Logged here are 8 single layers with their band gap and net spin moment per atom, computed at the PBE level using PySCF.

| crystal | band gap (eV) | net moment per atom (μB) |
|---|---|---|
| CrBr3 | 1.634 | 0.750 |
| MnBiSbS4 | 0.665 | 0.714 |
| FeCl3 | 0.622 | 1.250 |
| MnBiSbSe4 | 0.384 | 0.714 |
| FeNiS2 | 0.000 | 0.338 |
| VBr3 | 0.000 | 0.500 |
| MnGa2S4 | 0.000 | 0.636 |
| VCrBr6 | 0.000 | 0.625 |

There is a general tendency in the table for a larger band gap to go with a larger net spin moment per atom, although it does not hold for every pair. Compare CrBr3 and FeCl3. Although CrBr3 has the larger band gap (1.634 eV, with 0.622 eV for FeCl3), its net spin moment per atom is smaller, at 0.750 μB against 1.250 μB. For net spin moment per atom, the extremes are FeCl3 at 1.250 μB and FeNiS2 at 0.338 μB, the former being the largest and the latter the smallest in the set.